Table of maximum atomic spin moment and gap between filled and empty levels for point defects in crystals that contain fluorine

Calculated values (PBE0@PBE, GPAW) of the maximum atomic spin moment and gap between filled and empty levels for 15 point defects in crystals that contain fluorine follow. Before these calculations, each structure was relaxed with PBEsol.

<table>
<tr><th>crystal</th><th>crystal structure</th><th>defect</th><th>max. spin moment of an atom (μB)</th><th>gap between filled and empty levels (eV)</th></tr>
<tr><td>SrCaF4</td><td>R-3m</td><td>Ag-doped, −1.5% biaxial strain in the (0001) plane, cell of 24 atoms</td><td>0.577</td><td>3.261</td></tr>
<tr><td>LiNbF6</td><td>R-3</td><td>16.7% O</td><td>0.515</td><td>3.666</td></tr>
<tr><td>SrF2</td><td>Pnma</td><td>O-doped, cell of 24 atoms</td><td>0.505</td><td>4.478</td></tr>
<tr><td>Tl2SiF6</td><td>Fm-3m</td><td>Zn-doped, cell of 36 atoms</td><td>0.442</td><td>2.657</td></tr>
<tr><td>Rb2KAlF6</td><td>Fm-3m</td><td>Hg-doped, cell of 40 atoms</td><td>0.416</td><td>2.218</td></tr>
<tr><td>CsHF2</td><td>I4/mcm</td><td>H vacancy, cell of 31 atoms</td><td>0.377</td><td>5.085</td></tr>
<tr><td>BaInBO3F2</td><td>P-62c</td><td>In vacancy, cell of 47 atoms</td><td>0.368</td><td>2.406</td></tr>
<tr><td>Ba2BrClF2</td><td>P4mm</td><td>Se-doped, cell of 24 atoms</td><td>0.343</td><td>2.266</td></tr>
<tr><td>PbF2</td><td>Pnma</td><td>12.5% In</td><td>0.306</td><td>2.082</td></tr>
<tr><td>SnF2</td><td>P4_12_12</td><td>12.5% In</td><td>0.296</td><td>2.033</td></tr>
<tr><td>K2Na3F5</td><td>R-3m</td><td>H interstitial, cell of 31 atoms</td><td>0.252</td><td>5.228</td></tr>
<tr><td>Li4NF</td><td>I4_1/a</td><td>C-doped, cell of 48 atoms</td><td>0.199</td><td>2.073</td></tr>
<tr><td>CsKAs2F12</td><td>P-1</td><td>25% Si</td><td>0.137</td><td>1.849</td></tr>
<tr><td>RbKAs2F12</td><td>P-1</td><td>Si-doped, cell of 32 atoms</td><td>0.126</td><td>1.831</td></tr>
<tr><td>BaIF</td><td>P4/nmm</td><td>I vacancy, cell of 23 atoms</td><td>0.014</td><td>1.456</td></tr>
</table>

Maximum atomic spin moment ranges from 0.014 μB for the I vacancy in BaIF to 0.577 μB for Ag-doped SrCaF4. Where the gap between filled and empty levels is larger, the maximum atomic spin moment is mostly larger too. Compare the H interstitial in K2Na3F5 with Hg-doped Rb2KAlF6: gap between filled and empty levels 5.228 eV against 2.218 eV, maximum atomic spin moment 0.252 μB against 0.416 μB. The gap between filled and empty levels of the H interstitial in K2Na3F5 is larger, yet its maximum atomic spin moment is smaller.